### Calculated defect formation energy, outward shift of the neighbours, maximum atomic spin moment and maximum gap near the Fermi level for nitrogen vacancies

For 6 nitrogen vacancies, defect formation energy, outward shift of the neighbours, maximum atomic spin moment and maximum gap near the Fermi level were computed using r2SCAN in VASP 6.6.1, and the results are collected below.

<table>
<tr><th>crystal</th><th>crystal structure</th><th>defect</th><th>defect formation energy (eV)</th><th>mean outward shift of neighbours (Å)</th><th>max. spin moment of an atom (μB)</th><th>max. gap near the Fermi level (eV)</th></tr>
<tr><td>ZrSi4GeN8</td><td>I-4</td><td>N vacancy (next to 2 Si), cell of 27 atoms</td><td>3.407</td><td>-0.03</td><td>0.16</td><td>0.78</td></tr>
<tr><td>Zr3Si3N8</td><td>R3</td><td>N vacancy (next to 1 Si), cell of 27 atoms</td><td>3.474</td><td>-0.09</td><td>0.24</td><td>1.28</td></tr>
<tr><td>ScAl2N3</td><td>Cm</td><td>N vacancy (site 1 of 6), cell of 35 atoms</td><td>4.594</td><td>-0.07</td><td>0.15</td><td>1.20</td></tr>
<tr><td>Si5GeN8</td><td>Cc</td><td>N vacancy (site 4 of 8), cell of 27 atoms</td><td>5.793</td><td>-0.07</td><td>0.18</td><td>1.87</td></tr>
<tr><td>ScAl5N6</td><td>R3</td><td>N vacancy (site 1 of 4), cell of 23 atoms</td><td>6.492</td><td>-0.03</td><td>0.06</td><td>2.64</td></tr>
<tr><td>Al5InN6</td><td>R3</td><td>N vacancy (site 4 of 4), cell of 23 atoms</td><td>6.635</td><td>0.04</td><td>0.06</td><td>2.45</td></tr>
</table>

Between the N vacancy in Zr3Si3N8 (-0.09 Å) and the N vacancy in Al5InN6 (0.04 Å) lies the whole spread of outward shift of the neighbours in this table. Crystals with a larger maximum atomic spin moment mostly have a smaller outward shift of the neighbours, though not in every case. Compare the N vacancy in ZrSi4GeN8 with the N vacancy in ScAl2N3. The maximum atomic spin moment of the N vacancy in ZrSi4GeN8 is 0.16 μB, that of the N vacancy in ScAl2N3 0.15 μB, and yet the outward shift of the neighbours of the N vacancy in ZrSi4GeN8 (-0.03 Å) is larger than that of the N vacancy in ScAl2N3 (-0.07 Å).

For these neutral defects, energies are taken with atoms exchanged with the pure elements.